Calculated formation energy, density and mean nearest-neighbour distance for crystals of space group Pmmm

The table lists the formation energy, density and mean nearest-neighbour distance of 9 crystals of space group Pmmm, calculated with MACE-MPA-0 in MACE 0.3.16. Mean atomic masses come from the formulas, not from the calculations.

| crystal | formation energy (eV/atom) | density (g/cm³) | mean atomic mass (u) | mean nearest-neighbour distance (Å) |
|---|---|---|---|---|
| Cd3Ge3Te5S | -0.21 | 6.31 | 102.10 | 2.942 |
| MnFeNiPt | -0.20 | 11.54 | 91.14 | 2.629 |
| Fe2Ni4PdPt | -0.11 | 10.77 | 81.00 | 2.594 |
| BaCaGa4 | -0.47 | 4.80 | 76.05 | 2.810 |
| AlInSe2 | -0.51 | 5.14 | 74.94 | 2.664 |
| CoPt3Si8 | -0.42 | 7.73 | 72.40 | 2.396 |
| MgZnHg2O4 | -0.98 | 8.83 | 69.36 | 2.342 |
| ZnCdO2 | -1.25 | 7.32 | 52.45 | 2.212 |
| Ti4CN3 | -1.59 | 5.29 | 30.69 | 2.117 |

Fe2Ni4PdPt tops the table in formation energy with -0.11 eV/atom, while Ti4CN3 is at the bottom with -1.59 eV/atom. Crystals with a higher mean atomic mass mostly have a higher formation energy as well. Cd3Ge3Te5S and Fe2Ni4PdPt are an exception. With 102.10 u against 81.00 u, Cd3Ge3Te5S has the higher mean atomic mass, yet its formation energy of -0.21 eV/atom is lower than the -0.11 eV/atom of Fe2Ni4PdPt.